We report the outward shift of the neighbours, defect formation energy, gap between filled and empty levels and maximum shift of a host atom of 8 point defects in crystals that contain sulfur, calculated at the PBEsol level with Quantum ESPRESSO.

| crystal | crystal structure | defect | mean outward shift of neighbours (Å) | defect formation energy (eV) | gap between filled and empty levels (eV) | max. shift of a host atom (Å) |
|---|---|---|---|---|---|---|
| Na6S2ClO8F | Fm-3m | S vacancy, cell of 35 atoms | -0.22 | 14.308 | 2.16 | 0.220 |
| Zn2Cd2SeS3 | Pm | S vacancy (site 1 of 3), cell of 31 atoms | -0.30 | 2.095 | 1.74 | 0.626 |
| ZnHgS2 | P6_3mc | S vacancy (next to 1 Hg and 3 Zn), cell of 31 atoms | -0.16 | 2.218 | 0.63 | 1.527 |
| La2SO2 | P-3m1 | O vacancy, cell of 29 atoms | 0.10 | 6.352 | 0.36 | 0.100 |
| LiZnPS4 | I-4 | Zn-on-P antisite, cell of 35 atoms | 0.18 | 3.626 | 0.00 | 0.275 |
| Cd5HgS6 | P3m1 | Cd vacancy (site 3 of 5), cell of 35 atoms | -0.13 | 3.843 | 0.00 | 0.193 |
| Hg6Te3Se2S | P3m1 | Se vacancy (site 2 of 2), cell of 35 atoms | -0.03 | 1.403 | 0.00 | 1.929 |
| MnCdS2 | R3m | Mn vacancy, cell of 27 atoms | 0.15 | 1.421 | 0.00 | 0.256 |

In general, gap between filled and empty levels falls as outward shift of the neighbours rises in this set. For the O vacancy in La2SO2 and the Cd vacancy in Cd5HgS6, the trend is reversed: 0.10 Å against -0.13 Å in outward shift of the neighbours, but 0.36 eV against 0.00 eV in gap between filled and empty levels, so the gap between filled and empty levels of the O vacancy in La2SO2 is larger.

Only neutral defects are treated, and each energy refers to exchange of atoms with the pure elements.